VASP 6.6.1 calculations at the PBEsol level were carried out for 10 crystals of space group P4/nmm that contain germanium, and the resulting density of states near the Fermi level, formation energy, mean nearest-neighbour distance and density are tabulated below.

| crystal | DOS within 0.2 eV of the Fermi level (states/eV per atom) | formation energy (eV/atom) | mean nearest-neighbour distance (Å) | density (g/cm³) |
|---|---|---|---|---|
| Cu2Ge | 0.358 | 0.0218 | 2.455 | 8.258 |
| LuTiGe | 0.854 | -0.7496 | 2.774 | 8.462 |
| VPdGe | 0.919 | -0.3068 | 2.564 | 8.745 |
| TiPdGe | 0.793 | -0.4803 | 2.566 | 8.095 |
| ZrGeSb | 0.346 | -0.6814 | 2.826 | 7.683 |
| YTiGe | 1.066 | -0.7587 | 2.795 | 5.700 |
| NbGeSb | 0.264 | -0.4156 | 2.735 | 8.521 |
| TaPdGe | 0.636 | -0.2395 | 2.594 | 12.065 |
| NbPdGe | 0.668 | -0.3134 | 2.583 | 9.216 |
| ZrCuGe2 | 0.418 | -0.5636 | 2.593 | 7.733 |

The highest density in the table is found for TaPdGe (12.065 g/cm³), the lowest for YTiGe (5.700 g/cm³). Where the formation energy is higher, the density is, as a rule, higher too. Against this trend, the density of Cu2Ge (8.258 g/cm³) is lower than that of NbPdGe (9.216 g/cm³), even though the formation energy of Cu2Ge (0.0218 eV/atom) is higher than that of NbPdGe (-0.3134 eV/atom). A further exception is given by TiPdGe and LuTiGe. The formation energy of TiPdGe (-0.4803 eV/atom) is higher than that of LuTiGe (-0.7496 eV/atom), yet the density of TiPdGe (8.095 g/cm³) is lower than that of LuTiGe (8.462 g/cm³).